## Computed band gaps for crystals that contain indium

Here we summarize HSE06@PBE calculations in GPAW 26.7.0 of the band gaps for 8 crystals that contain indium. We took the structures as relaxed with rVV10 and did not relax them again. The column with the mean atomic mass needs no calculation, since it follows from the formula.

\begin{tabular}{lrr}
\hline
crystal & mean atomic mass (u) & band gap (eV) \\
\hline
In2Ge2O5 (P-3m1) & 50.5 & 1.097 \\
InGe2SbS5 (P3m1) & 60.2 & 1.207 \\
InGe2SbSe5 (P3m1) & 86.3 & 0.931 \\
In2ICl (Amm2) & 98.0 & 1.492 \\
InGeBi3Te7 (P3m1) & 142.3 & 0.463 \\
AlGa4InN6 (Cmm2) & 42.1 & 1.663 \\
InBN2 (Pmma) & 38.4 & 1.292 \\
InGe2SbTe5 (P3m1) & 113.3 & 0.359 \\
\hline
\end{tabular}

In this table, AlGa4InN6 has the largest band gap, at 1.663 eV, and InGe2SbTe5 the smallest, at 0.359 eV. In general, crystals with a larger band gap have a lower mean atomic mass, although the relation is only approximate. Compare In2ICl and In2Ge2O5. The band gap is larger for In2ICl (1.492 eV against 1.097 eV), but the mean atomic mass of In2ICl is higher (98.0 u against 50.5 u), contrary to the trend.